Point defects in crystals that contain lithium: change in volume per atom and distance to the site's neighbours

Listed are 10 point defects in crystals that contain lithium together with their change in volume per atom and distance to the site's neighbours. The numbers come from calculations with PBE+D3(BJ), run in VASP 6.6.1.

```
crystal    crystal structure                                                             defect  change in volume (%)  mean distance to neighbours (Å)
LiO8                    C2/m                                          N-doped, cell of 36 atoms                  1.46                             1.15
Li2AlInS4                I-4                                         Ga-doped, cell of 32 atoms                 -1.65                             2.30
Li3LaSeC                P3m1                                         As-doped, cell of 24 atoms                  0.26                             2.58
LiTi3S6                P-3m1                                         Zr-doped, cell of 30 atoms                  1.94                             2.53
LiHO                  P4/nmm  Pb-doped, −1% biaxial strain in the (001) plane, cell of 24 atoms                  6.48                             2.34
LiInI2Br2               P2/m                                         Zn-doped, cell of 24 atoms                 -2.89                             2.77
LiHgP                    R3m                      25% Se, +3% biaxial strain in the (111) plane                  2.56                             2.78
LiH2N               P4_2/ncm                                                             25% Mn                 11.85                             2.34
LiInO2                P4/nmm                    25% Mg, +1.5% biaxial strain in the (001) plane                  2.00                             1.92
LiC                     Immm                  6.25% Mg, −1.5% biaxial strain in the (100) plane                 -0.89                             2.16
```

There is no clear trend linking the distance to the site's neighbours to the change in volume per atom in this set.